# Crystals of space group Fd-3m, calculated density, minimum optical phonon frequency, formation energy and maximum zone-centre phonon frequency without LO shift

The table below lists the density, minimum optical phonon frequency, formation energy and maximum zone-centre phonon frequency without LO shift of 10 crystals of space group Fd-3m, all calculated with PBE in the unnamed code.

| crystal | density (g/cm³) | min. optical phonon at Γ (cm⁻¹) | formation energy (eV/atom) | max. phonon at Γ, no LO shift (cm⁻¹) |
|---|---|---|---|---|
| CsS2O6 | 4.72 | -516 | -0.568 | 716.24 |
| LiTe2O6 | 4.16 | -180 | -0.932 | 563.14 |
| NaSb | 4.25 | -118 | -0.147 | 143.62 |
| AgPO3 | 6.19 | -61 | -1.103 | 775.35 |
| Ge3As4 | 5.32 | -32 | 0.236 | 204.20 |
| RbTe2O6 | 4.97 | 38 | -1.129 | 541.23 |
| CsTe2O6 | 5.44 | 51 | -1.141 | 526.62 |
| NaAu | 8.87 | 57 | -0.294 | 192.36 |
| NaIn | 4.40 | 90 | -0.153 | 162.49 |
| LiAl | 1.75 | 267 | -0.189 | 359.74 |

The formation energy is highest for Ge3As4 (0.236 eV/atom) and lowest for CsTe2O6 (-1.141 eV/atom). There is a general tendency in the table for a higher formation energy to go with a lower maximum zone-centre phonon frequency without LO shift, although it does not hold for every pair. CsS2O6 goes against this: its formation energy is higher than that of CsTe2O6 (-0.568 eV/atom against -1.141 eV/atom), yet its maximum zone-centre phonon frequency without LO shift is higher (716.24 cm⁻¹ against 526.62 cm⁻¹). Of the crystals listed, 5 contain oxygen. Their mean formation energy is -0.975 eV/atom, whilst the others come to -0.109 eV/atom.

Where the table gives a phonon frequency below zero, read it as imaginary: the structure is not stable in this form.